**Defect formation energy and outward shift of the neighbours of point defects in crystals that contain silver**

Listed below are 18 point defects in crystals that contain silver. Their defect formation energy and outward shift of the neighbours were calculated in VASP 6.6.1 with PBE.

```
crystal         crystal structure                                             defect  defect formation energy (eV)  mean outward shift of neighbours (Å)
GaAgSn2O6                      R3                Ga-on-Ag antisite, cell of 40 atoms                          -1.5                                 -0.36
Al3Ag                  Cu3Au type                Ag-on-Al antisite, cell of 32 atoms                          -0.5                                  0.00
CoAgAs4                    P2_1/c                       Ag vacancy, cell of 23 atoms                          -0.3                                  0.02
CuAg7O4                      R-3m  Cu-on-Ag antisite (site 2 of 3), cell of 24 atoms                          -0.2                                 -0.24
AlAg                         R-3m                Ag-on-Al antisite, cell of 32 atoms                           0.0                                  0.03
AgAu                      WC type                Au-on-Ag antisite, cell of 36 atoms                           0.0                                  0.00
ZnInAg6                    P4/mmm                Zn-on-In antisite, cell of 32 atoms                           0.1                                 -0.05
In2Ag4SnSb                   Pmm2                       Sn vacancy, cell of 31 atoms                           0.1                                 -0.35
Ag3Sb                        Pmm2         Ag vacancy (site 1 of 3), cell of 31 atoms                           0.3                                 -0.02
CuAgO                        Cmme                Ag-on-Cu antisite, cell of 24 atoms                           0.6                                  0.23
AgBiTeSe                      R3m                Bi-on-Ag antisite, cell of 28 atoms                           0.7                                  0.10
In2CuAgS4                     I-4                       Ag vacancy, cell of 31 atoms                           0.7                                 -0.12
Ta2Nb2Al10CuAg             I4/mmm                Al-on-Nb antisite, cell of 32 atoms                           1.1                                  0.06
Na3Sc3Ag6As4P2               P321                        P vacancy, cell of 35 atoms                           2.6                                 -0.08
EuAgAs                   P6_3/mmc                       As vacancy, cell of 23 atoms                           2.7                                 -0.28
Zr3Ag4Ge2                   P-62m                       Ge vacancy, cell of 26 atoms                           2.7                                 -0.07
CaAgAs                      P-62m                       Ca vacancy, cell of 26 atoms                           3.5                                 -0.04
Li2Al3AgO6                   C2/m          O vacancy (site 3 of 3), cell of 35 atoms                           6.5                                  0.00
```

In this table, outward shift of the neighbours does not follow defect formation energy in any clear way. The highest defect formation energy belongs to the O vacancy in Li2Al3AgO6 at 6.5 eV, the lowest defect formation energy to the Ga-on-Ag antisite in GaAgSn2O6 at -1.5 eV.

Each defect is neutral, and its energy counts atoms as exchanged with the pure elements.